Calculations with rev-vdW-DF2 in VASP have given us the maximum shift of a host atom, defect formation energy and maximum gap near the Fermi level of 7 lithium interstitials in crystals that contain selenium, which are set out in the table below.

| crystal | crystal structure | defect | max. shift of a host atom (Å) | defect formation energy (eV) | max. gap near the Fermi level (eV) |
|---|---|---|---|---|---|
| GeSb2Te2Se2 | R3m | Li interstitial, cell of 29 atoms | 0.30 | −0.964 | 0.30 |
| GeSb2Te3Se | R3m | Li interstitial, cell of 29 atoms | 0.15 | −0.744 | 0.32 |
| WMoTe3Se | P3m1 | Li interstitial, cell of 25 atoms | 0.10 | −0.362 | 0.68 |
| Mo2Te3Se | P3m1 | Li interstitial, cell of 25 atoms | 0.28 | −0.295 | 0.54 |
| WMoTe2Se2 | P-6m2 | Li interstitial, cell of 25 atoms | 0.10 | −0.126 | 0.71 |
| WSe2 | P6_3/mmc | Li interstitial, cell of 25 atoms | 0.10 | −0.053 | 0.86 |
| WMoTeSe3 | P3m1 | Li interstitial, cell of 25 atoms | 0.10 | −0.019 | 0.56 |

The table suggests that a larger maximum shift of a host atom goes, more often than not, with a smaller maximum gap near the Fermi level. Against this trend, the Li interstitial in Mo2Te3Se combines a larger maximum shift of a host atom than the Li interstitial in GeSb2Te3Se (0.28 Å versus 0.15 Å) with a maximum gap near the Fermi level that is larger (0.54 eV versus 0.32 eV).

The 4 crystals that contain tungsten have a mean maximum gap near the Fermi level of 0.70 eV, against 0.39 eV for the remaining ones. Among these crystals, the Li interstitial in WSe2 has the largest maximum gap near the Fermi level, at 0.86 eV, while the Li interstitial in GeSb2Te2Se2 has the smallest, at 0.30 eV. The defects are taken to be neutral, and the energies quoted assume that atoms are exchanged with the pure elements.